The table below gives the band gaps of 11 crystals of space group P-3m1, calculated with WC in FLEUR MaX-R8.1. Before these calculations, the crystal structures were relaxed with rev-vdW-DF2. Mean atomic masses are taken from the formulae and do not come from the calculations.

| crystal | mean atomic mass (u) | band gap (eV) |
|---|---|---|
| TiPtTe2Se2 | 109.3 | 0.00 |
| Ga4GeTe7 | 103.7 | 0.00 |
| GeBi4Te7 | 150.1 | 0.39 |
| Ga2Ge2Se5 | 75.5 | 0.00 |
| WMoS4 | 68.0 | 0.85 |
| Ga2Ge2S5 | 49.4 | 0.00 |
| Sc4GeTe7 | 95.5 | 0.35 |
| WMoTe4 | 131.7 | 0.71 |
| Ge2Sb2Te5 | 114.1 | 0.25 |
| Ga2Ge2Te5 | 102.5 | 0.00 |
| WMoSe4 | 99.3 | 0.84 |

Judged from this table, band gap and mean atomic mass are not related in any obvious manner. Taking the 3 crystals that contain molybdenum separately gives a mean band gap of 0.80 eV, while the remaining crystals average 0.12 eV.

The band gaps from WC should be read as typically smaller than the measured values.